**Table of change in volume per atom and gap between filled and empty levels for cadmium-doped crystals**

Calculations with HSE06 in the unnamed code supplied the change in volume per atom and gap between filled and empty levels of the 6 cadmium-doped crystals shown in the table.

```
crystal	crystal structure	defect	change in volume (%)	gap between filled and empty levels (eV)
NbAlO4	C2/m	Cd-doped, cell of 36 atoms	4.35	1.743
Ga2In5As5P2	R3m	Cd-doped, cell of 56 atoms	-0.05	0.000
GaCuTe2	I-42d	Cd-doped, cell of 40 atoms	0.66	0.000
MgHg3Te4	I-42m	Cd-doped, cell of 32 atoms	0.00	0.826
ZnSe	zinc blende	Cd-doped, cell of 54 atoms	0.87	2.342
ZnTe	P6_422	Cd-doped, cell of 24 atoms	1.61	1.220
```

The gap between filled and empty levels and the change in volume per atom tend to rise together in this table. Cd-doped MgHg3Te4 has a larger gap between filled and empty levels than Cd-doped GaCuTe2 (0.826 eV against 0.000 eV), yet its change in volume per atom is smaller, at 0.00 % against 0.66 %.